# Point defects in crystals that contain aluminium: gap between filled and empty levels and maximum atomic spin moment

For 12 point defects in crystals that contain aluminium, the table gives the gap between filled and empty levels and maximum atomic spin moment. The calculations used r2SCAN as implemented in VASP 6.6.1. The structures used here had been relaxed with PBE.

<table>
<tr><th>crystal</th><th>crystal structure</th><th>defect</th><th>gap between filled and empty levels (eV)</th><th>max. spin moment of an atom (μB)</th></tr>
<tr><td>Al2GaN3</td><td>R3</td><td>Sn-doped, cell of 48 atoms</td><td>0.000</td><td>0.146</td></tr>
<tr><td>ScAlCl6</td><td>R-3</td><td>Hg-doped, cell of 32 atoms</td><td>0.000</td><td>0.080</td></tr>
<tr><td>ScAlGaN3</td><td>P3m1</td><td>N interstitial, cell of 37 atoms</td><td>1.055</td><td>0.439</td></tr>
<tr><td>AlGaO3</td><td>C2/m</td><td>25% Mg</td><td>0.000</td><td>0.173</td></tr>
<tr><td>GaAlP2</td><td>R3m</td><td>Ga vacancy, cell of 27 atoms</td><td>0.202</td><td>0.277</td></tr>
<tr><td>YAlInN3</td><td>P3m1</td><td>Si-doped, cell of 24 atoms</td><td>0.000</td><td>0.145</td></tr>
<tr><td>InAlN2</td><td>Cm</td><td>Zn-doped, cell of 36 atoms</td><td>0.000</td><td>0.199</td></tr>
<tr><td>ZnAl2Se4</td><td>Ama2</td><td>12.5% As</td><td>0.398</td><td>0.354</td></tr>
<tr><td>YAlO3</td><td>R3</td><td>16.7% P</td><td>0.554</td><td>0.337</td></tr>
<tr><td>AlAs</td><td>zinc blende</td><td>Al-on-As antisite, cell of 32 atoms</td><td>0.000</td><td>0.168</td></tr>
<tr><td>LaYAlGaO6</td><td>R3</td><td>Zn-doped, cell of 40 atoms</td><td>0.000</td><td>0.098</td></tr>
<tr><td>Al2GaP3</td><td>Cm</td><td>Ga vacancy (site 2 of 2), cell of 23 atoms</td><td>0.476</td><td>0.267</td></tr>
</table>

The largest maximum atomic spin moment in the table is that of the N interstitial in ScAlGaN3, 0.439 μB. The smallest is that of Hg-doped ScAlCl6, 0.080 μB. Where the maximum atomic spin moment is larger, the gap between filled and empty levels is usually larger too. For the Ga vacancy in GaAlP2 and the Ga vacancy in Al2GaP3 the order is not as expected. The Ga vacancy in GaAlP2 has a larger maximum atomic spin moment (0.277 μB against 0.267 μB) and a smaller gap between filled and empty levels (0.202 eV against 0.476 eV).